### Crystals that contain titanium: mean nearest-neighbour distance and formation energy

For 17 crystals that contain titanium, the mean nearest-neighbour distance and formation energy given here were computed at the PET-OMat-S level using UPET. The mean atomic mass requires no calculation beyond the chemical formula of each crystal.

```
crystal               mean nearest-neighbour distance (Å)  mean atomic mass (u)  formation energy (eV/atom)
Ti2Nb (P-3m1)                                       2.876                  62.9                       0.099
TiTaW2Mo4 (R-3m)                                    2.737                 122.5                      -0.135
Ti2Cu (I4/mmm)                                      2.710                  53.1                      -0.124
TiNbAl2Ru (I4mm)                                    2.674                  59.2                      -0.402
TiGe2 (Fddd)                                        2.640                  64.4                      -0.428
Ti3MoSi4 (Pmm2)                                     2.615                  44.0                      -0.437
TiAl2GaSb2As2 (Pmm2)                                2.589                  70.6                      -0.168
TiNi4Ge3 (Im-3m)                                    2.562                  62.6                      -0.239
ZrTi2MoSi4 (Pm)                                     2.508                  49.4                      -0.655
Ti2SiGe3 (Cm)                                       2.484                  57.0                      -0.152
TiS (R-3m)                                          2.442                  40.0                      -1.342
TiCo6SiGe5 (P6mm)                                   2.436                  61.0                      -0.315
Ti2NCl (P-6m2)                                      2.273                  36.3                      -1.139
Hf3TiN4 (Imm2)                                      2.223                  79.9                      -1.731
ZrHf2TiN4 (C2/m)                                    2.215                  69.0                      -1.788
TiNbN2 (I4_1/amd)                                   2.130                  42.2                      -1.347
Ti5C2N3 (C2/m)                                      2.125                  30.5                      -1.454
```

- The formation energies and mean nearest-neighbour distances broadly follow each other: where the formation energy is higher, the mean nearest-neighbour distance is mostly larger too.
- One departure concerns Ti2SiGe3 and TiGe2. The formation energy is -0.152 eV/atom for Ti2SiGe3 and -0.428 eV/atom for TiGe2, while the mean nearest-neighbour distance is 2.484 Å and 2.640 Å respectively, so the mean nearest-neighbour distance of Ti2SiGe3 is smaller despite the higher formation energy.
- The mean nearest-neighbour distance is largest for Ti2Nb and smallest for Ti5C2N3, with values of 2.876 Å and 2.125 Å respectively.

Whether all of these crystals can actually be made is not shown by such calculations, and some are known only on paper.